The following table gives the mean nearest-neighbour distance and surface energy of 10 films with (110) faces. The values are results of SevenNet-l3i5+D3(BJ) calculations carried out in SevenNet 0.13.0.

| crystal | crystal structure | film | mean nearest-neighbour distance (Å) | surface energy (J/m²) |
|---|---|---|---|---|
| RbBr(110) | rock salt | 12.4 Å | 3.4388 | 0.27 |
| MgTe(110) | zinc blende | 11.5 Å | 2.7381 | 0.45 |
| Na3Bi(110) | Fm-3m | 8.1 Å | 3.1487 | 0.47 |
| InAs(110) | zinc blende | 4.3 Å | 2.6430 | 0.56 |
| AlAgS2(110) | I-42d | 6.0 Å | 2.2763 | 0.71 |
| MgSiAs2(110) | I-42d | 8.4 Å | 2.3964 | 0.85 |
| NaF(110) | rock salt | 9.8 Å | 2.2674 | 0.88 |
| TiO2(110) | Pbcn | 3.5 Å | 1.8046 | 0.89 |
| CaSe(110) | rock salt | 6.3 Å | 2.8928 | 1.07 |
| MgO(110) | rock salt | 18.0 Å | 2.0750 | 2.60 |

Sorting the table by surface energy shows the mean nearest-neighbour distance decreasing for the most part. The tendency fails for CaSe(110) relative to AlAgS2(110): the surface energy is higher for CaSe(110) (1.07 J/m², as against 0.71 J/m²), whereas the mean nearest-neighbour distance is larger (2.8928 Å, as against 2.2763 Å).